## Calculated density of states near the Fermi level, Fermi velocity and volume per atom of crystals that contain copper

For this exercise, the density of states near the Fermi level, Fermi velocity and volume per atom of 6 crystals that contain copper were calculated with PBEsol, using VASP 6.6.1, and collected in the table below.

| crystal | structure | DOS within 0.2 eV of the Fermi level (states/eV per atom) | mean Fermi velocity (×10⁵ m/s) | volume per atom (Å³) |
|---|---|---|---|---|
| Cu2PdSn | P-6m2 | 0.45 | 7.55 | 16.44 |
| In2CuAg | P-3m1 | 0.42 | 10.45 | 20.15 |
| Co3Cu | I4/mmm | 1.29 | 2.41 | 10.63 |
| InCu2 | I4/mmm | 0.23 | 11.80 | 14.55 |
| Cu2AgRh | Pmm2 | 0.76 | 3.74 | 13.45 |
| MgCuS2 | C2/m | 0.42 | 4.58 | 16.89 |

The density of states near the Fermi level was highest for Co3Cu and lowest for InCu2, with values of 1.29 states/eV per atom and 0.23 states/eV per atom. Crystals with a higher density of states near the Fermi level mostly had a lower Fermi velocity, though the tendency was not strict. Comparing Cu2PdSn with MgCuS2 gave a counterexample. The density of states near the Fermi level of Cu2PdSn, 0.45 states/eV per atom, was higher than that of MgCuS2, 0.42 states/eV per atom, whereas its Fermi velocity, 7.55 ×10⁵ m/s, was higher than the 4.58 ×10⁵ m/s found for MgCuS2.